## Crystals that contain silicon: effective hole mass, density and effective electron mass

I calculated the effective hole mass, density and effective electron mass for 9 crystals that contain silicon with LDA, using VASP, and put the results in the table below.

| crystal | hole mass (mₑ) | density (g/cm³) | electron mass (mₑ) |
|---|---|---|---|
| SiGeO4 (I-4m2) | 2.49 | 4.8 | 0.411 |
| Si2N2O (Cmc2_1) | 2.36 | 2.8 | 0.481 |
| Hf3Si3N8 (P-6) | 1.76 | 6.6 | 0.456 |
| Hf3Si3N8 (R3) | 1.42 | 7.7 | 1.021 |
| SiGe2SnO8 (Immm) | 1.30 | 6.0 | 0.271 |
| SiGe3O8 (Immm) | 1.24 | 5.9 | 0.310 |
| SiC3 (Fmm2) | 0.50 | 3.2 | 0.399 |
| ZrSi5C6 (P3m1) | 0.26 | 3.8 | 0.300 |
| Si7Ge8Sn (F-43m) | 0.14 | 4.3 | 0.272 |

Hf3Si3N8 (R3) has the highest density in the table (7.7 g/cm³), and Si2N2O has the lowest density (2.8 g/cm³). As far as this table goes, the density doesn't follow the effective hole mass in any consistent way.